This table covers 6 zinc vacancies. Their defect formation energy and maximum gap near the Fermi level were calculated with PBEsol using GPAW 26.7.0.

```json
[
  {"crystal": "ZnTe", "crystal structure": "I-4m2", "defect": "Zn vacancy, +1.5% biaxial strain in the (001) plane, cell of 31 atoms", "defect formation energy (eV)": 2.3, "max. gap near the Fermi level (eV)": 1.2},
  {"crystal": "Zn2Cd2TeSe3", "crystal structure": "P3m1", "defect": "Zn vacancy (next to 1 Se and 3 Te), cell of 31 atoms", "defect formation energy (eV)": 2.4, "max. gap near the Fermi level (eV)": 0.5},
  {"crystal": "MgZnCdO3", "crystal structure": "P3m1", "defect": "Zn vacancy, cell of 23 atoms", "defect formation energy (eV)": 5.1, "max. gap near the Fermi level (eV)": 1.2},
  {"crystal": "Mg3ZnO4", "crystal structure": "C2/m", "defect": "Zn vacancy, cell of 31 atoms", "defect formation energy (eV)": 5.2, "max. gap near the Fermi level (eV)": 3.6},
  {"crystal": "MgZn4O5", "crystal structure": "Cm", "defect": "Zn vacancy (site 1 of 4), cell of 29 atoms", "defect formation energy (eV)": 5.7, "max. gap near the Fermi level (eV)": 1.3},
  {"crystal": "ZnAlInO4", "crystal structure": "Imma", "defect": "Zn vacancy, cell of 27 atoms", "defect formation energy (eV)": 6.1, "max. gap near the Fermi level (eV)": 1.9}
]
```

Crystals with a larger maximum gap near the Fermi level tend to have a higher defect formation energy as well. Compared with the Zn vacancy in Zn2Cd2TeSe3, the Zn vacancy in ZnTe has a larger maximum gap near the Fermi level, 1.2 eV against 0.5 eV. Even so, its defect formation energy of 2.3 eV is lower than that of the Zn vacancy in Zn2Cd2TeSe3, 2.4 eV. Each defect is neutral, and its energy assumes that atoms are exchanged with the pure elements.